The formation energies given here for 9 crystals that contain zinc are computed values. They come from r2SCAN calculations carried out with the unnamed plane-wave code. Unlike the other columns, the mean atomic mass is not computed. It is fixed by the composition.

```
crystal,formation energy (eV/atom),mean atomic mass (u)
Mg3Zn2CdTe6 (P31m),-0.80,90
ZnCd2C3N6 (C2/m),-0.07,34
ZnSnN2 (Pna2_1),-0.09,53
Mg2ZnHgS4 (I-42m),-1.13,55
Mg5Zn3 (Amm2),-0.03,40
ZnSnN2 (Pca2_1),-0.01,53
Zr6ZnSb2 (P-62m),-0.63,95
Na4ZnHg3As4 (I-42m),-0.32,88
Cu2ZnSnSe4 (I-42m),-0.47,78
```

Of all crystals listed, ZnSnN2 (Pca2_1) has the highest formation energy (-0.01 eV/atom). Mg2ZnHgS4 has the lowest formation energy (-1.13 eV/atom). The formation energy generally decreases with increasing mean atomic mass. This holds for most, though not necessarily all, of the crystals. Compare ZnSnN2 (Pca2_1) with ZnCd2C3N6. The mean atomic mass is 53 u for ZnSnN2 (Pca2_1) and 34 u for ZnCd2C3N6. The formation energy, however, is -0.01 eV/atom for ZnSnN2 (Pca2_1) and -0.07 eV/atom for ZnCd2C3N6, so that of ZnSnN2 (Pca2_1) is higher.